## Table of band gap and mean nearest-neighbour distance for films that contain scandium

The band gap and mean nearest-neighbour distance shown here for 18 films that contain scandium come from PBE calculations run in CP2K 2026.2.

| crystal | crystal structure | film | band gap (eV) | mean nearest-neighbour distance (Å) |
|---|---|---|---|---|
| ScAlO3(001) | Pnma | 7.5 Å | 3.6 | 1.923 |
| ScGaO3(100) | C2/m | 12.7 Å | 3.4 | 1.910 |
| ScAlGa2O6(100) | – | 12 Å, Sc at the surface | 3.2 | 1.876 |
| ScAlGaN3(010) | Imm2 | 8.8 Å | 2.0 | 2.089 |
| ScAlN2(11-20) | R3m | 8.2 Å | 1.9 | 1.921 |
| ScCuS2(11-20) | P3m1 | 3.7 Å | 1.7 | 2.310 |
| YScIn2N4(010) | – | 9 Å, Y at the surface | 1.4 | 2.257 |
| Sc4InN5(010) | Immm | 4.6 Å | 1.1 | 2.172 |
| ScGaIn2N4(010) | – | 9 Å, Ga at the surface | 0.2 | 2.225 |
| ScInN2(110) | P4/mmm | 4.6 Å | 0.0 | 2.202 |
| YScAs2(001) | – | 12 Å, Sc at the surface | 0.0 | 2.783 |
| ScMn2Se3(001) | – | 8 Å, Mn at the surface | 0.0 | 2.643 |
| ScCu2PS2(100) | I4/mmm | 7.3 Å | 0.0 | 2.345 |
| LaSc2Se3(001) | – | 9 Å, Sc at the surface | 0.0 | 2.827 |
| ScPb2Se3(001) | – | 8 Å, Pb at the surface | 0.0 | 2.816 |
| ScZr2C3(001) | I4/mmm | 20.8 Å | 0.0 | 2.317 |
| Sc2ZnPt(110) | Heusler | 6.9 Å | 0.0 | 2.786 |
| ScAg(110) | CsCl type | 7.2 Å | 0.0 | 2.904 |

In most cases, the crystals whose band gap is larger have a smaller mean nearest-neighbour distance. Against the tendency, ScCuS2(11-20) has a larger band gap than ScInN2(110) (1.7 eV against 0.0 eV) and still a mean nearest-neighbour distance that is larger, 2.310 Å against 2.202 Å. Another such case involves ScAlO3(001) and ScAlGa2O6(100). Although the band gap of ScAlO3(001) (3.6 eV) is larger than that of ScAlGa2O6(100) (3.2 eV), the mean nearest-neighbour distance of ScAlO3(001) is larger, at 1.923 Å compared with 1.876 Å. The largest mean nearest-neighbour distance in the table belongs to ScAg(110) (2.904 Å), the smallest to ScAlGa2O6(100) (1.876 Å).